All gap between filled and empty levels and maximum atomic spin moment values in the following table come from PBE calculations in CP2K. The table covers 12 point defects in crystals that contain lithium. The crystal structures come from an earlier relaxation with r2SCAN.

\begin{tabular}{lrrrr}
\hline
crystal & crystal structure & defect & gap between filled and empty levels (eV) & max. spin moment of an atom (μB) \\
\hline
LiCl & rock salt & Mg-doped, cell of 54 atoms & 0.34 & 0.965 \\
Li3AlH6 & R-3 & Ge-doped, cell of 40 atoms & 0.00 & 0.074 \\
Li2GeO3 & Cmc2\_1 & Al-doped, cell of 36 atoms & 0.32 & 0.459 \\
Li4Nb3Mn3Te2O16 & Cm & Li vacancy (site 2 of 4), cell of 27 atoms & 0.23 & 4.929 \\
Li6VCl8 & Fm-3m & Li vacancy, cell of 29 atoms & 0.00 & 2.642 \\
Na3LiAl4O8 & C2 & Na vacancy (site 2 of 2), cell of 31 atoms & 0.00 & 0.148 \\
Li2TiF6 & P4\_2/mnm & Bi-doped, cell of 36 atoms & 0.21 & 0.445 \\
Li3PS4 & I-42m & P-on-S antisite, cell of 32 atoms & 0.21 & 0.807 \\
LiTaO3 & R3c & Ta vacancy, cell of 39 atoms & 0.00 & 1.094 \\
LiC & Immm & close pair of B dopants, cell of 32 atoms & 0.74 & 0.916 \\
CsLi3S2 & P-3m1 & As-doped, cell of 36 atoms & 0.00 & 0.879 \\
Li2TaNbO6 & R3 & Li-on-Ta antisite, cell of 40 atoms & 0.00 & 1.055 \\
\hline
\end{tabular}

Of all entries, the Li vacancy in Li4Nb3Mn3Te2O16 has the largest maximum atomic spin moment, at 4.929 μB, and Ge-doped Li3AlH6 the smallest, at 0.074 μB. In this table, maximum atomic spin moment and gap between filled and empty levels are not related in any clear way.